For 10 crystals that contain tellurium, the maximum atomic spin moment and degree of spin polarisation near the Fermi level were calculated with LDA using Quantum ESPRESSO 7.5, and the results are collected in the table below. Each crystal structure was first relaxed with rev-vdW-DF2, and the calculations were then performed on the relaxed structures. Unlike the other columns, the mean atomic mass was not calculated. It is fixed by the formula of each crystal.

\begin{tabular}{lrrr}
\hline
crystal & mean atomic mass (u) & max. spin moment of an atom (μB) & degree of spin polarisation (\%) \\
\hline
V2Ge2Te5 (P-3m1) & 98 & 1.929 & 95.7 \\
VCrTe4 (P2/m) & 102 & 2.567 & 67.4 \\
FeTe2 (CdI2 type) & 104 & 1.169 & 64.3 \\
CrTe2 (P-3m1) & 102 & 2.566 & 54.7 \\
Cr2SbTe2 (P6\_3/mmc) & 96 & 2.704 & 51.7 \\
TaFeTe4 (P2/m) & 125 & 0.838 & 33.8 \\
V2SbTe2 (P6\_3/mmc) & 96 & 1.103 & 22.0 \\
VTeSe (P-6m2) & 86 & 0.518 & 16.8 \\
VReTe2Se2 (P-6m2) & 108 & 0.647 & 15.1 \\
VMoTe4 (P-6m2) & 110 & 0.669 & 12.9 \\
\hline
\end{tabular}

- As the maximum atomic spin moment becomes larger, the degree of spin polarisation near the Fermi level mostly becomes higher too, with some exceptions.
- Compare Cr2SbTe2 with V2Ge2Te5: Cr2SbTe2 has the larger maximum atomic spin moment (2.704 μB against 1.929 μB) but the lower degree of spin polarisation near the Fermi level (51.7 % against 95.7 %).
- VMoTe4 likewise does not follow the trend when set against VTeSe. Its maximum atomic spin moment is larger (0.669 μB versus 0.518 μB), whereas its degree of spin polarisation near the Fermi level is lower (12.9 % versus 16.8 %).
- Of the crystals in the table, V2Ge2Te5 has the highest degree of spin polarisation near the Fermi level (95.7 %) and VMoTe4 the lowest degree of spin polarisation near the Fermi level (12.9 %).